# Crystals that contain lead compared by Young's modulus and Debye temperature

For 8 crystals that contain lead, we calculated Young's modulus and Debye temperature with PBE, using Quantum ESPRESSO. The results are given in the following table.

```
crystal,Young's modulus (GPa),elastic Debye temperature (K)
HfNiPb (half-Heusler),163.6,280.1
Li2PbAsN (P4/mmm),75.1,281.5
SnPbO3 (cubic perovskite),202.4,413.5
Pb4TeSe3 (Pm-3m),64.5,189.1
Sc3PbC (Pm-3m),183.0,433.8
Y3PbC (Pm-3m),142.3,338.2
Ba2ZrPbO6 (P4/mmm),189.0,430.9
La3PbC (Pm-3m),98.3,251.5
```

At the upper end of the Young's modulus column stands SnPbO3 with 202.4 GPa. At the lower end stands Pb4TeSe3 with 64.5 GPa. The Young's modulus and the Debye temperature tend to rise together: a higher Young's modulus usually comes with a higher Debye temperature. Not every pair follows the rule. For SnPbO3 the Young's modulus is 202.4 GPa and for Sc3PbC it is 183.0 GPa, yet the Debye temperature of SnPbO3 (413.5 K) is lower than that of Sc3PbC (433.8 K). For Sc3PbC 183.0 GPa, Y3PbC 142.3 GPa, La3PbC 98.3 GPa, where a single element is exchanged for heavier members of its group, each step lowers the Young's modulus.